## Calculated band gaps of crystals that contain gallium

The band gaps given here for 11 crystals that contain gallium are calculated values (r2SCAN, the unnamed code). The calculations used crystal structures that had been relaxed with PBEsol. The mean atomic mass is not a calculated result but follows directly from the chemical formula.

| crystal | structure | band gap (eV) | mean atomic mass (u) |
|---|---|---|---|
| Sc2AlGa2N5 | I-4m2 | 2.71 | 32.64 |
| ScGaN2 | R-3m | 1.88 | 35.67 |
| ScGaN2 | P3m1 | 2.68 | 35.67 |
| GaInO3 | R3 | 2.30 | 46.51 |
| Ga4As2PN | R3m | 0.00 | 59.21 |
| YGa2 | P6/mmm | 0.00 | 76.12 |
| AlGa2In2As5 | R3m | 0.54 | 77.07 |
| BaTiGa4 | P6/mmm | 0.00 | 77.35 |
| GaInAs2 | R3m | 0.15 | 83.60 |
| Ga2SbAs | R3m | 0.00 | 84.03 |
| AlGa2In3Sb6 | P3m1 | 0.00 | 103.45 |

With some exceptions, the crystals with a larger band gap are those with a lower mean atomic mass. GaInAs2 and Ga4As2PN do not follow this trend. GaInAs2 has the larger band gap (0.15 eV against 0.00 eV), but its mean atomic mass is higher (83.60 u against 59.21 u). The mean band gap is 2.42 eV over the 3 entries that contain scandium and 0.37 eV over all other entries.